The values of formation energy, density and volume per atom shown here for 9 crystals that contain nitrogen were obtained from calculations with PW91, run in SIESTA. The mean atomic mass is not a result of the calculations, but follows directly from the chemical formula.

```
crystal      structure  formation energy (eV/atom)  mean atomic mass (u)  density (g/cm³)  volume per atom (Å³)
TaN              P-62m                      −1.452                 97.48            14.03                 11.54
Hf4Ta2CN5        P-3m1                      −1.544                 96.49            13.83                 11.58
MgHf4ZnI2N6     I4/mmm                      −1.336                 81.53             8.86                 15.29
In3AsPN             Pm                      −0.061                 77.39             5.39                 23.85
TaVN2             Imm2                      −1.403                 64.98            10.87                  9.92
CsKY2Cd2N4       I-42m                      −0.578                 63.07             4.35                 24.08
Al3Sb2N          I-4m2                      −0.180                 56.41             4.26                 21.97
HfTi2N3         I4/mmm                      −2.018                 52.71             8.34                 10.49
Ga3In2N5           R3m                      −0.334                 50.88             6.19                 13.65
```

On the whole, volume per atom and formation energy rise together in this table: where the volume per atom is larger, the formation energy is mostly higher too. The comparison of Hf4Ta2CN5 with TaVN2 runs against the tendency: the volume per atom of Hf4Ta2CN5 is larger (11.58 Å³ against 9.92 Å³), whereas its formation energy is lower (−1.544 eV/atom against −1.403 eV/atom). The comparison of CsKY2Cd2N4 with Al3Sb2N also runs against the tendency. The volume per atom of CsKY2Cd2N4 is larger (24.08 Å³ versus 21.97 Å³), but its formation energy is lower (−0.578 eV/atom versus −0.180 eV/atom).

It is worth remembering that PW91 usually overestimates volumes slightly, and the densities therefore come out slightly low. Not every crystal in this set has necessarily been made, and some exist only on paper. Calculations of this kind cannot settle whether they can be.